**Density of states near the Fermi level, density and volume per atom for a set of crystals that contain copper**

This table gives the density of states near the Fermi level, density and volume per atom of 10 crystals that contain copper. The figures were calculated, using MS2 within GPAW. Bear in mind that the mean atomic mass is a property of the formula alone and not an output of the calculations.

```
crystal	mean atomic mass (u)	DOS within 0.2 eV of the Fermi level (states/eV per atom)	density (g/cm³)	volume per atom (Å³)
CuPt3 (Cu3Au type)	162.2	0.749	19.11	14.09
Cu2TeSe (P-6m2)	83.4	0.512	7.69	18.02
CsCuI3 (P6_3/mmc)	115.4	0.754	5.16	37.12
Cu3Au (Cu3Au type)	96.9	0.249	12.55	12.83
LiCu2Ge (Heusler)	51.7	0.226	7.00	12.26
Cu3Pt (Cu3Au type)	96.4	0.493	13.03	12.28
MnCu2PbS4 (I-42m)	64.7	0.425	5.09	21.08
ZnNiCu2 (P4/mmm)	62.8	0.267	9.18	11.36
CuPt (P3m1)	129.3	0.551	16.08	13.35
Cu2Au (CdI2 type)	108.0	0.296	13.10	13.69
```

As a general trend, a crystal with a larger volume per atom tends to have a higher density of states near the Fermi level too. One case running against this is MnCu2PbS4, whose volume per atom (21.08 Å³) exceeds that of CuPt (13.35 Å³) while its density of states near the Fermi level (0.425 states/eV per atom) is lower than that of CuPt (0.551 states/eV per atom).

The crystals LiCu2Ge and Cu3Pt have nearly the same volume per atom (12.26 Å³ and 12.28 Å³) but clearly different densities of states near the Fermi level (0.226 states/eV per atom and 0.493 states/eV per atom). The largest volume per atom in the table belongs to CsCuI3, at 37.12 Å³, and the smallest to ZnNiCu2, at 11.36 Å³.